Below are the change in volume per atom and distance to the site's neighbours of 14 point defects in crystals that contain tin, all computed with PBEsol using VASP.

| crystal | crystal structure | defect | change in volume (%) | mean distance to neighbours (Å) |
|---|---|---|---|---|
| SrSnO3 | Imma | 8.33% Cl | 9.20 | 2.50 |
| SiGe2Sn3N8 | Pm | 6.25% S | 5.23 | 2.32 |
| GeSnO4 | I-4m2 | Bi-doped, cell of 30 atoms | 3.06 | 2.16 |
| Si5GeSn2 | Cm | 20% Al | 1.90 | 2.53 |
| In2Cd3SnO8 | Cm | Hg-doped, cell of 28 atoms | 1.55 | 2.49 |
| Cu3Sn | Pmmn | 12.5% Bi | 1.48 | 2.82 |
| Mn3Sn | P6_3/mmc | 25% Pb | 1.31 | 2.73 |
| Si2Sn | P3m1 | 12.5% Al | 1.20 | 2.62 |
| Si3Sn5 | P-43m | Al-doped, cell of 32 atoms | 0.46 | 2.66 |
| SiGe5Sn2 | P3m1 | 25% In | -0.21 | 2.60 |
| SnPbSeS | R3m | In-doped, cell of 28 atoms | -0.59 | 2.87 |
| Si7Sn3 | I-4m2 | 6.67% Al | -0.62 | 2.61 |
| Sn4PbTe4Se | I4/mmm | 12.5% Sb | -0.84 | 3.10 |
| SnTe | rock salt | As-doped, cell of 32 atoms | -2.12 | 2.94 |

Sn4PbTe4Se with 12.5% Sb tops the table in distance to the site's neighbours with 3.10 Å, while Bi-doped GeSnO4 is at the bottom with 2.16 Å. On the whole, the distance to the site's neighbours is smaller where the change in volume per atom is larger. One exception is Cu3Sn with 12.5% Bi compared with SiGe5Sn2 with 25% In: a larger change in volume per atom (1.48 % against -0.21 %), but a larger distance to the site's neighbours (2.82 Å against 2.60 Å). Averaged over the 4 crystals that contain germanium, the distance to the site's neighbours is 2.40 Å. For the others it is 2.73 Å.